Table of bulk modulus and density, crystals that contain niobium

Calculations with PBEsol in Quantum ESPRESSO gave the bulk modulus and density shown here. The set covers 7 crystals that contain niobium.

```
crystal           structure  bulk modulus (GPa)  density (g/cm³)
NbAlIr2              P4/mmm              267.24             14.5
NbRu3            Cu3Au type              296.33             11.5
Ta3NbC4               Pm-3m              340.75             13.0
NbMo3                P4/mmm              257.33             10.0
Nb2GaInO8                P2              190.09              6.1
Li2NbBiO6               R-3              126.49              6.1
KNbO3      cubic perovskite              192.23              4.7
```

The bulk modulus is highest for Ta3NbC4 and lowest for Li2NbBiO6. The two values are 340.75 GPa and 126.49 GPa. A higher bulk modulus usually goes with a higher density in this table. The trend fails for KNbO3 against Li2NbBiO6. Bulk modulus: 192.23 GPa and 126.49 GPa. Density: 4.7 g/cm³ and 6.1 g/cm³. The density of KNbO3 is lower despite the higher bulk modulus. Split the table by whether the crystals contain oxygen. The 3 that do have a mean bulk modulus of 169.60 GPa. The others have 290.41 GPa.